For 7 crystals with the cubic perovskite structure, the table lists mean nearest-neighbour distance, density of states near the Fermi level and band gap. These are calculated values, obtained with PBEsol in the unnamed code. With PBEsol, calculated band gaps usually fall short of the measured ones.

```
crystal  mean nearest-neighbour distance (Å)  DOS within 0.2 eV of the Fermi level (states/eV per atom)  band gap (eV)
SrRuO3                                  2.12                                                       0.59          0.000
LiWO3                                   2.09                                                       0.20          0.000
SrTaO3                                  2.18                                                       0.22          0.000
BaScO3                                  2.24                                                       1.08          0.000
CaNiH3                                  1.88                                                       0.17          0.000
PaBaO3                                  2.40                                                       0.65          0.000
BaMnO3                                  2.10                                                       0.32          0.000
```

There is a general tendency for the density of states near the Fermi level to be higher where the mean nearest-neighbour distance is larger. Take SrTaO3 and SrRuO3, which do not fit: the mean nearest-neighbour distance of SrTaO3 is larger (2.18 Å, against 2.12 Å for SrRuO3), whilst its density of states near the Fermi level is lower (0.22 states/eV per atom, against 0.59 states/eV per atom). The mean nearest-neighbour distance ranges from 1.88 Å for CaNiH3 up to 2.40 Å for PaBaO3.